Energy above the bulk and band gap of sheets that contain gallium

The following table collects calculated energy above the bulk and band gap for 8 sheets that contain gallium. We obtain them with PBE+D3(BJ) in GPAW.

```
crystal             form  energy above the bulk (J/m²)  band gap (eV)
Ga3InSe2S2  single layer                          0.29          1.992
GaTlSeS         3 layers                          0.34          0.000
GaAgBr4         2 layers                          0.24          1.230
Ga4TeSe3    single layer                          0.30          1.623
Ga5InTe5Se      2 layers                          0.34          1.003
Ga2In2TeS3  single layer                          0.26          1.156
Ga2BiSbTe6      2 layers                          0.36          0.276
GaIn3Te4        2 layers                          0.33          0.887
```

Of all entries, Ga2BiSbTe6 has the highest energy above the bulk, at 0.36 J/m², and GaAgBr4 the lowest energy above the bulk, at 0.24 J/m². The energy above the bulk and the band gap tend to move in opposite directions: a higher energy above the bulk usually comes with a smaller band gap. The tendency does not hold for Ga3InSe2S2 and GaAgBr4. Although Ga3InSe2S2 has a higher energy above the bulk (0.29 J/m² against 0.24 J/m²), its band gap is larger than that of GaAgBr4 (1.992 eV against 1.230 eV).